Calculated density and lattice parameter a of crystals of space group P-62m

This table holds calculated density and lattice parameter a for 13 crystals of space group P-62m. The method is CHGNet 0.3.0, the program the chgnet package. The mean atomic mass needs no calculation beyond the formula.

```
crystal,density (g/cm³),a (Å),mean atomic mass (u)
TaNb5N6,9.297,5.2280,61
ZrO,6.639,5.3222,54
ZrHf5N6,12.566,5.4656,89
Co2NiRhP2,8.102,6.1201,57
TiCoSi,5.699,6.1697,45
Pd2Si,9.139,6.4381,80
HfFeGe,10.976,6.5219,102
TiPdGe,7.908,6.6440,76
Sc3Se3N,4.540,6.6679,55
NbReSi,11.188,6.7535,102
SrLi2HfGe2,5.703,7.0933,71
Mg4PBr5,3.053,7.8315,53
Ba2NaLiAs2,4.317,8.0644,76
```

The density is highest for ZrHf5N6 and lowest for Mg4PBr5, at 12.566 g/cm³ and 3.053 g/cm³. Crystals with a higher density mostly have a higher mean atomic mass as well. ZrO and Ba2NaLiAs2 run against this: ZrO has the higher density (6.639 g/cm³ against 4.317 g/cm³), yet its mean atomic mass is lower (54 u against 76 u). Ba2NaLiAs2 has heavier atoms than ZrO and is still less dense. Each atom of Ba2NaLiAs2 occupies 29.13 Å³, each atom of ZrO only 13.41 Å³, and this difference in volume decides the density. TaNb5N6 is a further exception: its density is higher than that of TiPdGe (9.297 g/cm³ against 7.908 g/cm³), yet its mean atomic mass is lower (61 u against 76 u). Although its atoms are heavier, TiPdGe is less dense than TaNb5N6, because they take up more room: 15.88 Å³ per atom against 10.86 Å³. Density is mean atomic mass over volume per atom, so the larger volume outweighs the extra mass.